The table lists the formation energy, basal-plane Drude plasma energy, c-axis product of resistivity and mean free path and elastic constant C33 of 12 crystals that contain tantalum. All values were calculated with PBEsol in the unnamed code.

```json
[
  {"crystal": "HfTaCu2 (P-6m2)", "formation energy (eV/atom)": 0.2604, "basal-plane Drude plasma energy (eV)": 4.59, "c-axis product of resistivity and mean free path (×10⁻¹⁶ Ω m²)": 10.3, "C33 (GPa)": 232.06},
  {"crystal": "Ta3Nb2 (I4/mmm)", "formation energy (eV/atom)": 0.0033, "basal-plane Drude plasma energy (eV)": 8.77, "c-axis product of resistivity and mean free path (×10⁻¹⁶ Ω m²)": 4.7, "C33 (GPa)": 283.42},
  {"crystal": "TaNbRu3W (P4mm)", "formation energy (eV/atom)": -0.0909, "basal-plane Drude plasma energy (eV)": 6.09, "c-axis product of resistivity and mean free path (×10⁻¹⁶ Ω m²)": 10.3, "C33 (GPa)": 370.29},
  {"crystal": "TaMoAsC (P3m1)", "formation energy (eV/atom)": -0.2217, "basal-plane Drude plasma energy (eV)": 2.71, "c-axis product of resistivity and mean free path (×10⁻¹⁶ Ω m²)": 17.9, "C33 (GPa)": 503.26},
  {"crystal": "TaWMoAs3 (P3m1)", "formation energy (eV/atom)": -0.2622, "basal-plane Drude plasma energy (eV)": 3.94, "c-axis product of resistivity and mean free path (×10⁻¹⁶ Ω m²)": 11.0, "C33 (GPa)": 397.76},
  {"crystal": "TaNbC2 (P-3m1)", "formation energy (eV/atom)": -0.2753, "basal-plane Drude plasma energy (eV)": 4.35, "c-axis product of resistivity and mean free path (×10⁻¹⁶ Ω m²)": 8.1, "C33 (GPa)": 654.43},
  {"crystal": "TiTaGe2 (P4mm)", "formation energy (eV/atom)": -0.3683, "basal-plane Drude plasma energy (eV)": 5.95, "c-axis product of resistivity and mean free path (×10⁻¹⁶ Ω m²)": 16.9, "C33 (GPa)": 360.32},
  {"crystal": "TaMoN (P3m1)", "formation energy (eV/atom)": -0.5772, "basal-plane Drude plasma energy (eV)": 6.36, "c-axis product of resistivity and mean free path (×10⁻¹⁶ Ω m²)": 6.0, "C33 (GPa)": 448.07},
  {"crystal": "TaB2 (I4_1/amd)", "formation energy (eV/atom)": -0.7047, "basal-plane Drude plasma energy (eV)": 8.97, "c-axis product of resistivity and mean free path (×10⁻¹⁶ Ω m²)": 6.6, "C33 (GPa)": 653.84},
  {"crystal": "TaSiP (P4/nmm)", "formation energy (eV/atom)": -0.7205, "basal-plane Drude plasma energy (eV)": 2.57, "c-axis product of resistivity and mean free path (×10⁻¹⁶ Ω m²)": 31.7, "C33 (GPa)": 432.76},
  {"crystal": "TiTaVN3 (P-6)", "formation energy (eV/atom)": -1.3271, "basal-plane Drude plasma energy (eV)": 2.78, "c-axis product of resistivity and mean free path (×10⁻¹⁶ Ω m²)": 14.3, "C33 (GPa)": 659.48},
  {"crystal": "TiTaN2 (P-6m2)", "formation energy (eV/atom)": -1.5721, "basal-plane Drude plasma energy (eV)": 3.51, "c-axis product of resistivity and mean free path (×10⁻¹⁶ Ω m²)": 6.4, "C33 (GPa)": 657.38}
]
```

Crystals with a higher formation energy mostly have a lower elastic constant C33. Not every pair follows the trend. Take TaNbC2 and TaSiP, with a formation energy of -0.2753 eV/atom and -0.7205 eV/atom. The elastic constant C33 values are 654.43 GPa and 432.76 GPa. So the elastic constant C33 of TaNbC2 is higher, against the trend. Now group the crystals. Those that contain nitrogen number 3. Their formation energy averages -1.1588 eV/atom, against -0.2644 eV/atom for the others. Of all the crystals, HfTaCu2 has the highest formation energy. It is 0.2604 eV/atom. At the other end stands TiTaN2, with -1.5721 eV/atom.